For 8 crystals of space group Cmcm, the table gives net spin moment per atom, density of states near the Fermi level and degree of spin polarisation near the Fermi level. The values come from r2SCAN calculations that I run in the unnamed code. The structures come from an earlier relaxation with PBEsol, not with the method used here.

```
crystal	net moment per atom (μB)	DOS within 0.2 eV of the Fermi level (states/eV per atom)	degree of spin polarisation (%)
ThMnSe3	1.00	0.041	6.5
SrFeTeO	0.96	0.328	7.5
SrMnTeO	0.97	0.262	15.2
YMn2GeC	0.71	0.413	20.1
CoCu3	0.45	0.635	54.9
ThCrSe3	0.76	0.423	69.0
FeCo2	2.06	0.875	72.4
CsCuBrCl2	0.20	0.595	99.5
```

Of all the crystals here, CsCuBrCl2 comes out with the highest degree of spin polarisation near the Fermi level (99.5 %), while ThMnSe3 has the lowest (6.5 %). As a rule, though not a strict one, a crystal with a higher density of states near the Fermi level also has a higher degree of spin polarisation near the Fermi level.

SrFeTeO and SrMnTeO go against this: SrFeTeO has the higher density of states near the Fermi level (0.328 states/eV per atom against 0.262 states/eV per atom), yet its degree of spin polarisation near the Fermi level is lower, 7.5 % against 15.2 %. The crystals that contain manganese (3 of them) have a mean degree of spin polarisation near the Fermi level of 13.9 %, the others one of 60.7 %.